**The basal-plane product of resistivity and mean free path, transverse speed of sound and c-axis Drude plasma energy of crystals that contain aluminium**

The table below lists the basal-plane product of resistivity and mean free path, transverse speed of sound and c-axis Drude plasma energy of 7 crystals that contain aluminium, which we calculate with PBE in VASP 6.6.1.

```
crystal   structure  basal-plane product of resistivity and mean free path (×10⁻¹⁶ Ω m²)  transverse speed of sound (km/s)  c-axis Drude plasma energy (eV)
Be2AlNi3      P-3m1                                                                7.050                              2.85                              6.7
TaAlCo2      P4/mmm                                                                8.607                              2.93                              5.4
BeAl2Ni3      P-3m1                                                                6.795                              3.14                              7.1
Al2NiRh      P4/mmm                                                               11.780                              3.35                              5.1
Al2CuRu      P4/mmm                                                               12.385                              3.51                              4.9
AlCo2Mo      P4/mmm                                                               12.555                              3.98                              4.2
NbAlC2         R-3m                                                               15.572                              4.76                              4.5
```

The table shows a general tendency for the basal-plane product of resistivity and mean free path to increase along with the transverse speed of sound, although not in every case. An exception is BeAl2Ni3: its transverse speed of sound of 3.14 km/s is higher than that of Be2AlNi3 (2.85 km/s), while its basal-plane product of resistivity and mean free path of 6.795 ×10⁻¹⁶ Ω m² is smaller than that of Be2AlNi3 (7.050 ×10⁻¹⁶ Ω m²). Averaged over the 3 crystals that contain nickel, the transverse speed of sound is 3.11 km/s, compared with 3.79 km/s for the rest.